For 7 crystals of space group Pmm2 that contain carbon, the table gives the lattice parameter a and Debye temperature obtained from PBEsol calculations in the unnamed plane-wave code.

```
crystal    a (Å)  elastic Debye temperature (K)
Si7C      3.6144                          661.4
W2SiC     2.8400                          391.5
Mo2SiC    2.9320                          507.4
TaW2MoC4  2.9197                          628.3
Ta2SiC    2.8862                          378.5
Ta2WMoC4  2.8384                          577.6
NbVCN     2.7487                          772.4
```

Between the Debye temperature and the lattice parameter a, no clear relation can be seen in these results.